Table of calculated volume per atom and longitudinal speed of sound for crystals of two elements

The following table summarizes the volume per atom and longitudinal speed of sound calculated for 9 crystals of two elements, where every calculation used MACE-MPA-0 in MACE.

```json
[
  {"crystal": "Si3Sb4 (Fd-3m)", "volume per atom (Å³)": 26.7, "longitudinal speed of sound (km/s)": 3.60},
  {"crystal": "In4Cu (Ccce)", "volume per atom (Å³)": 23.9, "longitudinal speed of sound (km/s)": 2.71},
  {"crystal": "TaNb (R-3m)", "volume per atom (Å³)": 18.7, "longitudinal speed of sound (km/s)": 4.87},
  {"crystal": "Al5Ag (C2/m)", "volume per atom (Å³)": 16.6, "longitudinal speed of sound (km/s)": 5.25},
  {"crystal": "W6Mo (R-3)", "volume per atom (Å³)": 16.0, "longitudinal speed of sound (km/s)": 5.58},
  {"crystal": "Al2Ni (antifluorite)", "volume per atom (Å³)": 15.2, "longitudinal speed of sound (km/s)": 6.56},
  {"crystal": "Ti3Ni5 (Amm2)", "volume per atom (Å³)": 12.6, "longitudinal speed of sound (km/s)": 5.58},
  {"crystal": "Co3Cu (Cmmm)", "volume per atom (Å³)": 11.2, "longitudinal speed of sound (km/s)": 5.97},
  {"crystal": "NiO (R-3m)", "volume per atom (Å³)": 9.6, "longitudinal speed of sound (km/s)": 7.41}
]
```

The largest volume per atom in the table is found for Si3Sb4, at 26.7 Å³, and the smallest for NiO, at 9.6 Å³. Across the table, the longitudinal speed of sound generally runs opposite to the volume per atom: where the volume per atom is larger, the longitudinal speed of sound is usually lower. For Si3Sb4 and In4Cu the tendency does not hold. With 26.7 Å³, the volume per atom of Si3Sb4 is larger than the 23.9 Å³ of In4Cu, yet its longitudinal speed of sound, 3.60 km/s, is higher than 2.71 km/s. For the 3 crystals that contain nickel, the mean volume per atom amounts to 12.5 Å³, whereas the other crystals have a mean of 18.9 Å³.